The following table gives calculated change in volume per atom and density of states near the Fermi level for 14 gallium-doped crystals. The calculations used PBEsol and were carried out in VASP 6.6.1.

```
crystal   crystal structure                      defect  change in volume (%)  DOS within 0.4 eV of the Fermi level (states/eV per atom)
NaLi6Sc                R-3m  Ga-doped, cell of 32 atoms                 -1.55                                                       0.73
NbPbO3     cubic perovskite  Ga-doped, cell of 40 atoms                 -0.56                                                       0.35
TiAl6W                 C2/m  Ga-doped, cell of 24 atoms                 -0.06                                                       0.30
Al3Ni                  Pmmm  Ga-doped, cell of 32 atoms                 -0.02                                                       0.37
Al2Cu                  Immm  Ga-doped, cell of 27 atoms                  0.03                                                       0.34
YZn               CsCl type  Ga-doped, cell of 32 atoms                  0.05                                                       0.89
FeNi3                I4/mmm  Ga-doped, cell of 32 atoms                  0.40                                                       1.00
Ti8Si7Ge               Fmmm  Ga-doped, cell of 32 atoms                  0.47                                                       0.61
WMoSi3Ge               P4mm  Ga-doped, cell of 24 atoms                  0.68                                                       0.22
Si9GeC2                  Pm  Ga-doped, cell of 24 atoms                  0.68                                                       0.10
SiC                    Imm2  Ga-doped, cell of 30 atoms                  0.81                                                       0.17
Si4GeC3                Amm2  Ga-doped, cell of 32 atoms                  1.23                                                       0.08
PtSb2                  Pa-3  Ga-doped, cell of 24 atoms                  1.68                                                       0.30
HfB2                 P6/mmm  Ga-doped, cell of 24 atoms                  4.46                                                       0.09
```

The largest change in volume per atom in the table belongs to Ga-doped HfB2, and the smallest change in volume per atom belongs to Ga-doped NaLi6Sc. Sorting by density of states near the Fermi level and by change in volume per atom gives broadly opposite orders, since crystals with a higher density of states near the Fermi level tend to have a smaller change in volume per atom. Ga-doped FeNi3 and Ga-doped NbPbO3 go against this tendency. The density of states near the Fermi level of Ga-doped FeNi3 (1.00 states/eV per atom) is higher than that of Ga-doped NbPbO3 (0.35 states/eV per atom), yet its change in volume per atom (0.40 %) is larger than the change in volume per atom of Ga-doped NbPbO3 (-0.56 %).